### Crystals that contain nickel compared by volume per atom and formation energy

Each row gives the calculated volume per atom and formation energy of one of 10 crystals that contain nickel (PBE, the unnamed code).

```
crystal      structure  volume per atom (Å³)  formation energy (eV/atom)
V2MnNiO7            C2                  12.2                     -1.9034
Lu2Ni3Si5         Ibam                  14.7                     -0.7431
Co2NiSi6          Immm                  12.9                     -0.4614
NiSi             P2_13                  11.5                     -0.4016
NiIrRu2Si8         R3m                  14.9                     -0.3507
NiPdGe2         Pmn2_1                  15.2                     -0.3395
Ni2AuSn        Heusler                  14.9                     -0.1019
FeNi3       Cu3Au type                  11.1                     -0.0898
NiCu            P4/mmm                  11.3                      0.0517
NiAgAu2          F-43m                  16.3                      0.1270
```

Of all entries, NiAgAu2 has the highest formation energy, at 0.1270 eV/atom, while V2MnNiO7 has the lowest, at -1.9034 eV/atom. Here formation energy and volume per atom vary without a clear connection.

Volumes from PBE are usually slightly too large, which makes densities slightly too low.